# Crystals that contain tin: band gaps

None of the numbers in this table were measured. They are the band gaps of 13 crystals that contain tin, computed with HSE06@PBE in GPAW 26.7.0. The atomic positions and cell shapes come from an earlier relaxation with PBEsol, a different method from the one used for the values themselves. Unlike the other columns, the mean atomic mass requires no calculation of the crystal. The formula alone fixes it.

```
crystal             structure  band gap (eV)  mean atomic mass (u)
SiGe2SnO8                  P3          4.724                  35.0
SnSiO4               I4_1/amd          4.155                  35.1
SiGe2SnO8                 P-1          3.693                  35.0
ZnGeSn2O6                  R3          2.922                  47.1
Ag2SnCl6                Fm-3m          2.872                  60.8
Na2SnTeO6                 R-3          2.543                  38.8
Ba3CdSn4O12              Pmm2          2.514                  59.6
MgHgSnSe2S2                C2          2.137                  80.8
Cs2SrSnCl6             P4/mmm          2.125                  68.5
PtSn3Se2S6               R-3m          1.185                  75.1
Ag3SnP7                P2_1/m          1.058                  59.9
SiSn                   P6_3mc          0.957                  73.4
CsSnI3       cubic perovskite          0.621                 126.5
```

The mean atomic mass and the band gap are broadly linked in an inverse way, in that crystals with a higher mean atomic mass mostly show a smaller band gap. The tendency does not hold everywhere. Compared with Ag3SnP7, MgHgSnSe2S2 has a higher mean atomic mass (80.8 u against 59.9 u) but a larger band gap (2.137 eV against 1.058 eV). The tendency does not hold for Ag2SnCl6 and Ba3CdSn4O12 either. Here Ag2SnCl6 is the crystal with the higher mean atomic mass, 60.8 u as opposed to 59.6 u, while its band gap (2.872 eV) is larger than that of Ba3CdSn4O12 (2.514 eV). Of all the crystals in the table, SiGe2SnO8 (P3) has the largest band gap, at 4.724 eV, and CsSnI3 has the smallest, at 0.621 eV. If we separate the 6 crystals that contain oxygen from the rest, the mean band gap comes to 3.425 eV for that group and 1.565 eV for the others.